For 7 crystals that contain tantalum, the Drude plasma energy, formation energy and density of states near the Fermi level below were calculated with PW91 using VASP 6.6.1.

| crystal | structure | Drude plasma energy (eV) | formation energy (eV/atom) | DOS within 0.2 eV of the Fermi level (states/eV per atom) |
|---|---|---|---|---|
| TaMo | CsCl type | 7.898 | -0.184 | 0.62 |
| TaNbSi | P3m1 | 4.826 | -0.042 | 0.49 |
| TiTaSi | P3m1 | 3.927 | -0.068 | 0.70 |
| TaAl2Rh | P4/mmm | 5.134 | -0.468 | 0.54 |
| TaV | CsCl type | 8.076 | 0.024 | 1.77 |
| TaSi | CsCl type | 6.491 | -0.044 | 0.79 |
| TaNb | CsCl type | 8.864 | 0.001 | 1.52 |

- Of these crystals, TaNb has the highest Drude plasma energy, at 8.864 eV, and TiTaSi the lowest Drude plasma energy, at 3.927 eV.
- Crystals with a higher Drude plasma energy mostly have a higher density of states near the Fermi level.
- The tendency fails for TaAl2Rh compared with TiTaSi: Drude plasma energy 5.134 eV against 3.927 eV, yet density of states near the Fermi level 0.54 states/eV per atom against 0.70 states/eV per atom, so its density of states near the Fermi level is lower despite its higher Drude plasma energy.
- The 3 crystals that contain silicon have a mean Drude plasma energy of 5.081 eV, the others one of 7.493 eV.